For this screening we calculated the density, longitudinal speed of sound and minimum optical phonon frequency of 8 crystals of two elements using PET-OMat-S as implemented in UPET 0.3.1, and the results are collected in the table.

| crystal | density (g/cm³) | longitudinal speed of sound (km/s) | min. optical phonon at Γ (cm⁻¹) |
|---|---|---|---|
| Th5Sn3 (P6_3/mcm) | 10.07 | 3.328 | 37.16 |
| Si3Pb2 (C2/m) | 5.98 | 3.709 | 33.46 |
| NiAg3 (Cu3Au type) | 9.94 | 3.884 | 106.92 |
| Ni2W3 (Immm) | 15.74 | 4.647 | 52.02 |
| SrSi2 (P4_132) | 3.38 | 5.394 | 80.20 |
| SnO2 (Pa-3) | 7.22 | 6.636 | 101.25 |
| Si3P4 (P6_3) | 2.28 | 7.323 | 62.69 |
| YB6 (Pm-3m) | 3.71 | 8.344 | 121.11 |

The longitudinal speed of sound and the minimum optical phonon frequency follow each other fairly well. A higher longitudinal speed of sound usually means a higher minimum optical phonon frequency. Not every crystal fits, though. Si3P4 has a longitudinal speed of sound of 7.323 km/s against 3.884 km/s for NiAg3, but its minimum optical phonon frequency, at 62.69 cm⁻¹, is lower than the 106.92 cm⁻¹ of NiAg3.